I calculated the minimum optical phonon frequency, lattice thermal conductivity at 300 K, band gap and maximum zone-centre phonon frequency without LO shift of 8 crystals of three elements with r2SCAN, using VASP 6.6.1, and the table lists the results.

| crystal | structure | min. optical phonon at Γ (cm⁻¹) | lattice thermal conductivity at 300 K (W/(m K)) | band gap (eV) | max. phonon at Γ, no LO shift (cm⁻¹) |
|---|---|---|---|---|---|
| Si7SnC8 | F-43m | 170 | 151.7 | 1.7 | 857.19 |
| GaAlP2 | P-4m2 | 134 | 53.1 | 1.9 | 439.74 |
| Mg3BN3 | P4/mmm | 153 | 17.1 | 0.6 | 1777.46 |
| ScAl2N3 | Immm | 206 | 14.6 | 1.8 | 687.88 |
| Mg2TeSe | P3m1 | 51 | 12.5 | 2.4 | 296.04 |
| YInN2 | I4_1/amd | 120 | 9.6 | 1.6 | 505.76 |
| AlInBi2 | R3m | 29 | 7.7 | 0.0 | 280.70 |
| AlAsS4 | I-4 | 100 | 6.3 | 2.0 | 454.79 |

I find the highest minimum optical phonon frequency for ScAl2N3 and the lowest for AlInBi2, at 206 cm⁻¹ and 29 cm⁻¹ respectively. Where one crystal has a higher minimum optical phonon frequency than another, its maximum zone-centre phonon frequency without LO shift is usually higher too. Compare ScAl2N3 and Mg3BN3. Although the minimum optical phonon frequency of ScAl2N3 (206 cm⁻¹) is higher than that of Mg3BN3 (153 cm⁻¹), the maximum zone-centre phonon frequency without LO shift of ScAl2N3 (687.88 cm⁻¹) is lower than that of Mg3BN3 (1777.46 cm⁻¹). Averaged over the 3 crystals that contain nitrogen, the minimum optical phonon frequency comes to 160 cm⁻¹, against 97 cm⁻¹ for the rest.